Calculated ionisation energy, electron affinity and band gap of films with (10-10) faces

The calculations used PBE+D3(BJ) in GPAW and cover 7 films with (10-10) faces. For each, the table gives the ionisation energy, electron affinity and band gap. The calculations used structures that had previously been relaxed with PBE.

| crystal | crystal structure | film | ionisation energy (eV) | electron affinity (eV) | band gap (eV) |
|---|---|---|---|---|---|
| MgTe(10-10) | wurtzite | 8.0 Å | 5.840 | 3.342 | 2.50 |
| GeC(10-10) | wurtzite | 16.9 Å, H-capped | 4.341 | 1.862 | 2.48 |
| ZnS(10-10) | – | 13 Å, S at the surface | 6.019 | 3.848 | 2.17 |
| Mg2TeSe(10-10) | – | 7 Å, Se at the surface | 5.821 | 4.202 | 1.62 |
| GaP(10-10) | wurtzite | 13.4 Å | 5.206 | 3.776 | 1.43 |
| InP(10-10) | wurtzite | 14.6 Å | 5.095 | 4.204 | 0.89 |
| LiZnSb(10-10) | P6_3mc | 15.5 Å | 4.241 | 3.902 | 0.34 |

Across the table, the electron affinity spans from 1.862 eV for GeC(10-10) up to 4.204 eV for InP(10-10). Crystals with a larger band gap tend to have a smaller electron affinity. MgTe(10-10) and GeC(10-10) run against this tendency. MgTe(10-10) has the larger band gap of the two (2.50 eV against 2.48 eV), yet its electron affinity is larger (3.342 eV against 1.862 eV). MgTe(10-10) and GeC(10-10) have nearly the same band gap, 2.50 eV and 2.48 eV, but their electron affinity differs clearly, 3.342 eV against 1.862 eV.